### Crystals that contain tellurium: density, maximum zone-centre phonon frequency without LO shift and volume per atom

Table entries give the density, maximum zone-centre phonon frequency without LO shift and volume per atom for 18 crystals that contain tellurium. These values come from SevenNet-0 calculations carried out in SevenNet.

```
crystal        structure  density (g/cm³)  max. phonon at Γ, no LO shift (cm⁻¹)  volume per atom (Å³)
Ga2Pt8Te          P4/mmm             16.5                                 154.2                 16.74
Hg2TeSe             P3m1              7.4                                 143.9                 33.99
YAgTeO               R3m              6.8                                 217.2                 20.78
Sn2PbTe2Se          P3m1              6.7                                 152.2                 32.02
Ge2Bi2Te5             Cm              6.6                                 138.6                 33.67
Sn4PbTe4S            R3m              6.4                                 168.7                 31.72
BaMgCdTeO6         F-43m              6.3                                 738.6                 13.13
Ti4TeO3            P-6m2              6.1                                 353.9                 12.51
BaTiTe2H2           Pmm2              5.9                                1821.6                 20.59
BaZrTe3         P6_3/mmc              5.9                                 144.5                 34.44
Zn5HgTe6              Cm              5.8                                 164.1                 30.61
BaSrZr2Te6         P-6m2              5.8                                 156.9                 33.77
NaSrLaTeO6         F-43m              5.8                                 776.2                 13.66
Zn8Te3Se3S2         Pmm2              5.7                                 278.5                 21.99
Mn2TeS              C2/m              5.5                                 246.1                 20.52
ZnTe         zinc blende              5.4                                 155.7                 29.57
Sr2Zr2Te3O3         Pmmm              5.2                                 834.3                 25.19
Ag2GeTeS2           Imm2              5.1                                 348.3                 25.96
```

The maximum zone-centre phonon frequency without LO shift ranges from 138.6 cm⁻¹ for Ge2Bi2Te5 to 1821.6 cm⁻¹ for BaTiTe2H2. The table shows a tendency for the volume per atom to decrease as the maximum zone-centre phonon frequency without LO shift increases. The tendency does not hold for Ag2GeTeS2 and Ga2Pt8Te: Ag2GeTeS2 has the higher maximum zone-centre phonon frequency without LO shift, 348.3 cm⁻¹ against 154.2 cm⁻¹, but a larger volume per atom, 25.96 Å³ against 16.74 Å³.

Calculations of this kind do not show whether all of these crystals can be made. Some of them exist only on paper.